**How crystals with the Heusler structure compare: Poisson's ratio, elastic constant C12, minimum optical phonon frequency and Young's modulus**

Here are 11 crystals with the Heusler structure with their Poisson's ratio, elastic constant C12, minimum optical phonon frequency and Young's modulus. None of these numbers were measured. They come from PBEsol calculations run in VASP.

```
crystal  Poisson's ratio  C12 (GPa)  min. optical phonon at Γ (cm⁻¹)  Young's modulus (GPa)
Mg2CdCu            0.333       58.6                               80                   63.2
LaZnHg2            0.438       61.2                               72                   25.6
Cd2AgAu            0.421      108.0                               85                   51.6
LiGa2Rh            0.346      114.0                              165                  113.7
TiInCu2            0.330      120.8                              137                  138.6
TiAlCu2            0.311      129.3                              146                  168.3
TiGaCu2            0.349      139.9                              151                  137.1
Al2CuRh            0.353      156.6                              136                  149.6
Ni2AgGe            0.471      171.5                              157                   30.1
Mn2MoSi            0.305      200.4                              206                  333.3
AlNi2W             0.391      220.4                              153                  151.7
```

The Poisson's ratio and the Young's modulus tend to move in opposite directions. Where the Poisson's ratio is higher, the Young's modulus is usually lower. The tendency does not hold for AlNi2W and Mg2CdCu. With 0.391 against 0.333, AlNi2W has the higher Poisson's ratio, but with 151.7 GPa against 63.2 GPa, its Young's modulus is higher. Take the series TiAlCu2 0.311, TiGaCu2 0.349, TiInCu2 0.330. One element goes down its group, but the Poisson's ratio follows no steady direction. Split the table in two. The 5 crystals that contain copper average 0.335 in Poisson's ratio, the rest 0.395.